Films with (110) faces: calculated band gap and ionisation energy

The band gap and ionisation energy shown here for 10 films with (110) faces were not measured but calculated, with revPBE as implemented in GPAW. Before these calculations, the structures were relaxed with PBEsol.

| crystal | crystal structure | film | band gap (eV) | ionisation energy (eV) |
|---|---|---|---|---|
| ScInN2(110) | P4/mmm | 9.1 Å | 0.15 | 3.7 |
| CaYAsS(110) | P4/mmm | 5.7 Å | 0.75 | 4.0 |
| PbSe(110) | rock salt | 8.6 Å | 1.11 | 4.4 |
| GaP(110) | zinc blende | 5.8 Å | 0.43 | 5.3 |
| CsCl(110) | CsCl type | 11.5 Å | 4.42 | 5.3 |
| NiS2(110) | Pa-3 | 3.9 Å | 0.17 | 5.3 |
| AlN(110) | zinc blende | 10.8 Å | 2.66 | 5.5 |
| AgGaS2(110) | I-42d | 10.0 Å | 1.79 | 5.8 |
| NaCl(110) | rock salt | 15.8 Å | 4.55 | 6.2 |
| ZrO2(110) | I4_1/amd | 8.5 Å | 3.45 | 6.2 |

Crystals with a larger band gap generally also had a higher ionisation energy. An exception to this tendency was CsCl(110): its band gap was larger than that of AgGaS2(110) (4.42 eV against 1.79 eV), yet its ionisation energy was lower (5.3 eV against 5.8 eV).